Computed density, mean nearest-neighbour distance and formation energy of crystals that contain antimony

Below are 16 crystals that contain antimony with their density, mean nearest-neighbour distance and formation energy. The values were calculated with MACE-MPA-0, using MACE 0.3.16. The mean atomic masses are taken from the formulas and were not calculated.

```
crystal,structure,density (g/cm³),mean atomic mass (u),mean nearest-neighbour distance (Å),formation energy (eV/atom)
Ba3SrBiSb,Imm2,5.3,138.4,3.5795,-0.82
Na3Au3Sb2,R-3m,7.3,112.9,2.9625,-0.37
AuPdSn4Sb4,C222,8.0,126.5,2.8644,-0.09
CdSb,Pbca,6.4,117.1,2.8512,-0.05
Nb5Sb4,I4/m,8.2,105.7,2.8161,-0.33
Ge2Sb2Te3S2,Cm,5.2,92.9,2.6965,-0.11
AlGa3Sb4,Cm,5.0,90.4,2.6831,-0.17
GaIn4Sb2As3,Cm,5.3,99.7,2.6658,-0.19
Tl9SbAs2S9,P3m1,6.5,114.3,2.6480,-0.33
InCu2Sb,Pmma,7.8,90.9,2.6243,0.00
Al2GaSb2As,P3m1,4.5,73.7,2.5741,-0.24
AlGa4BSb6,Cm,5.2,87.3,2.5560,-0.02
Sm2SbO2,I4/mmm,7.1,90.9,2.5437,-2.76
AlGa4Sb2As3,Cm,5.0,77.4,2.5272,-0.27
Al6SbAs3P2,Cm,3.4,47.5,2.4328,-0.46
TaSbS5,Cmcm,3.1,66.1,2.3775,-0.10
```

In most cases, the crystal with the higher mean atomic mass also has the higher density. An exception is Ba3SrBiSb: its mean atomic mass is higher than that of InCu2Sb (138.4 u against 90.9 u), yet its density is lower (5.3 g/cm³ against 7.8 g/cm³). Although its atoms are heavier, Ba3SrBiSb is less dense than InCu2Sb, because its volume per atom is larger: 43.2 Å³ against 19.4 Å³. Density is mean atomic mass over volume per atom, so the extra room outweighs the extra mass. Close in mean atomic mass (90.4 u for AlGa3Sb4, 90.9 u for InCu2Sb), the two differ clearly in density: 5.0 g/cm³ and 7.8 g/cm³. The 5 crystals that contain aluminium have a mean density of 4.6 g/cm³. For the others the mean is 6.4 g/cm³. Of the crystals in the table, Nb5Sb4 has the highest density, 8.2 g/cm³, and TaSbS5 the lowest density, 3.1 g/cm³.